Here you will find 7 crystals that contain germanium, each with its mean nearest-neighbour distance and formation energy as calculated in UPET at the PET-MAD-S 1.6 level. Whether all of these crystals can be made is not something these calculations show. A few of them exist only on paper.

| crystal | structure | mean nearest-neighbour distance (Å) | formation energy (eV/atom) |
|---|---|---|---|
| ZrSi3Ge2C2 | Pmm2 | 2.06 | 0.118 |
| TaGe2B | R3m | 2.36 | 0.275 |
| Si5Ge | I-4m2 | 2.36 | 0.002 |
| MgZr4GeC2 | P-6m2 | 2.50 | -0.754 |
| TiWSiGe | Pmm2 | 2.62 | -0.165 |
| LaAlGe | I4_1md | 2.76 | -0.783 |
| Ge2SnTe3 | I4/mmm | 2.97 | -0.083 |

As a rule, the mean nearest-neighbour distance goes down as the formation energy goes up, though not in every case. Ge2SnTe3 and MgZr4GeC2 go against this: Ge2SnTe3 has a formation energy of -0.083 eV/atom and MgZr4GeC2 one of -0.754 eV/atom, but the mean nearest-neighbour distance is 2.97 Å for Ge2SnTe3 and 2.50 Å for MgZr4GeC2, so that of Ge2SnTe3 is larger. The highest formation energy belongs to TaGe2B, and the lowest to LaAlGe.